Crystals that contain tungsten: calculated band gaps

We calculated the band gaps of 8 crystals that contain tungsten with PBE0@PBE in GPAW 26.7.0. The results are collected in the table. All calculations start from structures relaxed with PBE+D3(BJ). Mean atomic masses are obtained from the chemical formula, not from the calculations.

```
crystal     structure  band gap (eV)  mean atomic mass (u)
W2Mo2SeS7          Pm           1.92                 71.91
W2SeS3           C2/m           1.95                 90.47
W2SeS3             Pm           2.02                 90.47
WSeS           P6_3mc           1.89                 98.29
WSeS             C2/m           1.95                 98.29
WMoSe4           C2/m           1.89                 99.28
W4Se5S3            Cm           1.91                102.20
W2Mo2TeSe7         Pm           1.81                103.33
```

W2SeS3 (Pm) shows the largest band gap in the table, 2.02 eV, while W2Mo2TeSe7 shows the smallest, 1.81 eV. The band gap and the mean atomic mass tend to run in opposite directions: a larger band gap usually comes with a lower mean atomic mass. The tendency fails for W2SeS3 (C2/m) and W2Mo2SeS7. Although W2SeS3 (C2/m) has the larger band gap, 1.95 eV against 1.92 eV, its mean atomic mass of 90.47 u is higher than the 71.91 u of W2Mo2SeS7. Averaged over the 3 crystals that contain molybdenum, the band gap is 1.87 eV, compared with 1.94 eV for the rest.